We calculated the density of states near the Fermi level and volume per atom of 7 crystals of space group R3m that contain tin with PBE as implemented in GPAW 26.7.0, and the values are collected in the table.

<table>
<tr><th>crystal</th><th>DOS within 0.2 eV of the Fermi level (states/eV per atom)</th><th>volume per atom (Å³)</th></tr>
<tr><td>SiSn3</td><td>0.077</td><td>32.05</td></tr>
<tr><td>ZnSnAs2</td><td>0.075</td><td>26.20</td></tr>
<tr><td>ZnSnAsP</td><td>0.117</td><td>24.73</td></tr>
<tr><td>SiSn2C</td><td>0.206</td><td>21.86</td></tr>
<tr><td>Li2MgGe2Sn</td><td>0.162</td><td>21.56</td></tr>
<tr><td>Ag3Au3Sn2</td><td>0.221</td><td>19.84</td></tr>
<tr><td>Cu3Ag3Sn2</td><td>0.232</td><td>17.14</td></tr>
</table>

The volume per atom was largest for SiSn3 (32.05 Å³) and smallest for Cu3Ag3Sn2 (17.14 Å³). A tendency was seen for the density of states near the Fermi level to be lower in crystals with a larger volume per atom. For SiSn3 and ZnSnAs2, the relation was reversed: SiSn3 had the larger volume per atom (32.05 Å³, compared with 26.20 Å³), yet its density of states near the Fermi level (0.077 states/eV per atom) was higher than that of ZnSnAs2 (0.075 states/eV per atom).